The maximum gap near the Fermi level and distance to the site's neighbours of 11 point defects in crystals that contain zinc are listed below. They were computed with the unnamed code, using r2SCAN+D4.

| crystal | crystal structure | defect | max. gap near the Fermi level (eV) | mean distance to neighbours (Å) |
|---|---|---|---|---|
| Sr2ZnCu2S2O2 | I4/mmm | 10% Cl | 1.130 | 3.001 |
| MgZn6Te7 | R3m | Ga-doped, cell of 42 atoms | 1.378 | 2.765 |
| ZnBeTe2 | I-42d | Ga-doped, cell of 32 atoms | 1.197 | 2.752 |
| HgZnTe2 | R3m | Al-doped, cell of 28 atoms | 0.328 | 2.674 |
| MgZn4Te2Se3 | Cm | 11.1% As | 1.813 | 2.393 |
| Mg2Zn3S5 | R3m | Li-doped, cell of 40 atoms | 2.998 | 2.362 |
| ZnO | rock salt | Se-doped, cell of 54 atoms | 1.202 | 2.355 |
| CaZn3O4 | R3m | 6.25% F | 1.436 | 2.173 |
| Mg2ZnO3 | P-3m1 | Li-doped, cell of 54 atoms | 4.212 | 2.153 |
| MgZnH4O4 | C2/m | Ga-doped, cell of 40 atoms | 2.882 | 2.024 |
| ZnSe2O5 | Pbcn | N-doped, cell of 32 atoms | 2.708 | 1.833 |

The table shows an inverse link. A larger maximum gap near the Fermi level mostly comes with a smaller distance to the site's neighbours. Ga-doped MgZn6Te7 and Al-doped HgZnTe2 go against this tendency. The maximum gap near the Fermi level of Ga-doped MgZn6Te7 is larger, 1.378 eV against 0.328 eV. Yet its distance to the site's neighbours is larger, 2.765 Å against 2.674 Å. The 4 crystals that contain tellurium have a mean distance to the site's neighbours of 2.646 Å. For the others, the mean is 2.272 Å. At the top of the range in distance to the site's neighbours stands Sr2ZnCu2S2O2 with 10% Cl, with 3.001 Å. At the bottom stands N-doped ZnSe2O5, with 1.833 Å.